We calculated the minimum direct gaps of 8 crystals that contain niobium with G0W0@PBEsol, using VASP 6.6.1. The table collects the results. The geometries come from an earlier relaxation with r2SCAN, not from the method used for the values. Mean atomic mass comes straight from the formula, not from the calculations.

```
crystal          mean atomic mass (u)  minimum direct gap (eV)
CsNbO3 (Amm2)                    54.8                      6.4
LaNbO4 (I4_1/a)                  49.3                      6.1
LiNbO3 (Amm2)                    29.6                      5.1
RbNbO3 (Amm2)                    45.3                      4.8
NaNbO3 (Amm2)                    32.8                      4.6
KNbO3 (Amm2)                     36.0                      4.4
K2TaNbO6 (Amm2)                  44.8                      3.2
LaNbS4 (I4_1/a)                  60.0                      2.3
```

The minimum direct gap ranges from 2.3 eV for LaNbS4 up to 6.4 eV for CsNbO3. Sorting by minimum direct gap does not bring the mean atomic mass into any clear order. In LiNbO3 5.1 eV, NaNbO3 4.6 eV, KNbO3 4.4 eV, RbNbO3 4.8 eV, CsNbO3 6.4 eV, one element moves down its group, and the minimum direct gap shows no steady trend.